Crystals of space group Pmm2 that contain copper compared by mean nearest-neighbour distance, density and density of states near the Fermi level

This memo covers 10 crystals of space group Pmm2 that contain copper. Their mean nearest-neighbour distance, density and density of states near the Fermi level come from PBE calculations run in CP2K and are given in the table that follows. The mean atomic mass follows from the formula, so it does not depend on the method used.

| crystal | mean atomic mass (u) | mean nearest-neighbour distance (Å) | density (g/cm³) | DOS within 0.2 eV of the Fermi level (states/eV per atom) |
|---|---|---|---|---|
| Al4NiCu2Pt | 61.1 | 2.555 | 7.541 | 0.25 |
| GaCu6Ge | 65.5 | 2.613 | 8.417 | 0.29 |
| Cu2AgAu | 108.0 | 2.738 | 11.773 | 0.30 |
| CuAg5Sn2 | 105.0 | 2.926 | 9.255 | 0.30 |
| Al5CuRu2 | 50.1 | 2.596 | 5.881 | 0.30 |
| Cu5PdSn2 | 82.7 | 2.676 | 9.013 | 0.31 |
| AlGaCu6 | 59.7 | 2.602 | 7.819 | 0.33 |
| Al5NiCu2 | 40.1 | 2.528 | 4.702 | 0.37 |
| Cu3AsP | 59.3 | 2.340 | 5.923 | 0.51 |
| TiNi3Cu3W | 74.8 | 2.528 | 9.695 | 0.85 |

The highest density in the table belongs to Cu2AgAu, and the lowest density belongs to Al5NiCu2. The table shows a positive tendency between density and mean atomic mass. A higher density mostly comes with a higher mean atomic mass. A counterexample: AlGaCu6 (density 7.819 g/cm³, mean atomic mass 59.7 u) and Al4NiCu2Pt (density 7.541 g/cm³, mean atomic mass 61.1 u). The density of AlGaCu6 is higher, yet its mean atomic mass is lower. Al4NiCu2Pt has heavier atoms than AlGaCu6, yet it is less dense. This follows from the volume per atom, 13.454 Å³ for Al4NiCu2Pt against 12.689 Å³ for AlGaCu6, because density is mean atomic mass divided by volume per atom. For the 4 crystals that contain aluminium, the mean density comes to 6.486 g/cm³. For all others it comes to 9.013 g/cm³.

PBE usually gives volumes slightly larger than measured, and so densities slightly too low.